The minimum direct gap and effective electron mass of crystals that contain germanium

In the following table, 11 crystals that contain germanium are compared by their minimum direct gap and effective electron mass, each value calculated with LDA in PySCF. Before these calculations, all structures were relaxed with rev-vdW-DF2.

| crystal | structure | minimum direct gap (eV) | electron mass (mₑ) |
|---|---|---|---|
| GeBiSbTe4 | R3m | 0.3 | 0.088 |
| GeI2 | CdI2 type | 1.9 | 0.267 |
| GeSnSe2 | P2_1/m | 0.7 | 0.195 |
| Ge4SeS3 | Pm | 1.1 | 0.249 |
| Ge4Se3S | Pmm2 | 0.6 | 0.237 |
| Ge2Bi3SbTe8 | Pm | 0.4 | 0.119 |
| Ge4Se3S | Pm | 0.9 | 0.224 |
| GeBi2Sb2S7 | P3m1 | 0.4 | 0.195 |
| GeSnCl4 | C2/m | 2.4 | 0.537 |
| Ge3SnSe4 | Pm | 0.8 | 0.217 |
| Ge2SbAsS5 | P3m1 | 0.5 | 0.533 |

In most cases, a crystal with a larger minimum direct gap also has a larger effective electron mass. An exception to the tendency is found in Ge4Se3S (Pm) and Ge2SbAsS5, where the minimum direct gap is larger for Ge4Se3S (Pm) (0.9 eV versus 0.5 eV) while the effective electron mass of Ge4Se3S (Pm) is smaller (0.224 mₑ versus 0.533 mₑ).

Likewise, Ge3SnSe4 has a larger minimum direct gap than Ge4Se3S (Pmm2) (0.8 eV versus 0.6 eV), while its effective electron mass is smaller, with 0.217 mₑ for Ge3SnSe4 against 0.237 mₑ for Ge4Se3S (Pmm2). The 4 crystals that contain antimony have a mean minimum direct gap of 0.4 eV, the others one of 1.2 eV. Among these crystals, the largest minimum direct gap belongs to GeSnCl4 (2.4 eV) and the smallest minimum direct gap to GeBiSbTe4 (0.3 eV).